We calculated the band gap, mean nearest-neighbour distance and formation energy of 10 crystals that contain oxygen with PBEsol in VASP. The table collects the results. The column of mean atomic mass comes from the formula, not from the calculations.

```
crystal,structure,mean atomic mass (u),band gap (eV),mean nearest-neighbour distance (Å),formation energy (eV/atom)
ScBiO3,cubic perovskite,60.39,0.758,2.1807,-2.140
SrZr2PbO6,Fm-3m,57.33,2.942,2.2406,-2.944
GeAs2CO,Cc,50.10,0.663,1.7507,0.034
Ti2FeO4,spinel,30.80,0.000,1.9686,-2.440
KYSn2O6,Amm2,46.14,1.405,2.1323,-2.166
Al3GaCu4O8,C2/m,33.30,1.690,1.8710,-1.963
Mg2Cd3O5,R3m,46.58,0.297,2.0585,-1.647
MgCdCuO3,Cm,41.38,0.000,1.9853,-1.340
CaMg2WO6,P2_1/c,36.85,2.984,1.9715,-2.646
LaSc2BiO6,P4/mmm,53.38,1.777,2.1774,-2.797
```

In general, the mean atomic mass is higher for crystals whose mean nearest-neighbour distance is larger. Compared with GeAs2CO, MgCdCuO3 has the larger mean nearest-neighbour distance (1.9853 Å against 1.7507 Å), yet its mean atomic mass is lower, at 41.38 u against 50.10 u.